# The shear modulus, elastic constant C11, lattice parameter a and longitudinal speed of sound of crystals with the rock-salt structure that contain selenium

Listed below are 8 crystals with the rock-salt structure that contain selenium together with their shear modulus, elastic constant C11, lattice parameter a and longitudinal speed of sound, as calculated in UPET 0.3.1 at the PET-OMAD-S level.

| crystal | shear modulus (GPa) | C11 (GPa) | a (Å) | longitudinal speed of sound (km/s) |
|---|---|---|---|---|
| PbSe | 22 | 123.68 | 6.1044 | 3.028 |
| SnSe | 23 | 137.38 | 5.9464 | 3.731 |
| SrSe | 27 | 98.92 | 6.1972 | 4.046 |
| YSe | 24 | 201.45 | 5.6896 | 4.246 |
| CuSe | 23 | 195.24 | 5.0427 | 4.363 |
| GeSe | 32 | 170.49 | 5.5612 | 4.409 |
| CaSe | 32 | 111.27 | 5.8678 | 4.819 |
| ScSe | 42 | 229.19 | 5.3960 | 5.375 |

The shear modulus and the longitudinal speed of sound tend to rise together: a higher shear modulus mostly goes with a higher longitudinal speed of sound. Compare SrSe with CuSe. The shear modulus is 27 GPa for SrSe and 23 GPa for CuSe, so SrSe has the higher shear modulus, but its longitudinal speed of sound is lower: 4.046 km/s against 4.363 km/s.